**Gap between filled and empty levels and maximum atomic spin moment of silver-doped crystals from calculation**

Listed below are 7 silver-doped crystals with their gap between filled and empty levels and maximum atomic spin moment, all calculated with LDA in CP2K 2026.2. Geometries come from an earlier relaxation with r2SCAN.

| crystal | crystal structure | defect | gap between filled and empty levels (eV) | max. spin moment of an atom (μB) |
|---|---|---|---|---|
| InN | wurtzite | Ag-doped, cell of 36 atoms | 0.000 | 0.381 |
| ZnMoO4 | P2/c | Ag-doped, cell of 24 atoms | 0.000 | 0.385 |
| TiZnO3 | R-3 | Ag-doped, cell of 40 atoms | 0.000 | 0.387 |
| In2S3 | R-3c | Ag-doped, cell of 40 atoms | 0.050 | 0.279 |
| GaN | zinc blende | Ag-doped, cell of 32 atoms | 0.000 | 0.334 |
| CdSnO3 | R32 | Ag-doped, cell of 30 atoms | 0.000 | 0.360 |
| Mg7ZnS8 | Cmmm | Ag-doped, cell of 48 atoms | 0.044 | 0.182 |

As a rule, though not always, the entries with a larger gap between filled and empty levels show a smaller maximum atomic spin moment. For Ag-doped In2S3 (gap between filled and empty levels 0.050 eV, maximum atomic spin moment 0.279 μB) and Ag-doped Mg7ZnS8 (gap between filled and empty levels 0.044 eV, maximum atomic spin moment 0.182 μB), the tendency fails: the larger gap between filled and empty levels belongs to Ag-doped In2S3, yet its maximum atomic spin moment is larger. Among all entries, Ag-doped TiZnO3 shows the largest maximum atomic spin moment (0.387 μB) and Ag-doped Mg7ZnS8 the smallest (0.182 μB). Splitting the table, the 3 crystals that contain oxygen average 0.377 μB in maximum atomic spin moment, while the others average 0.294 μB.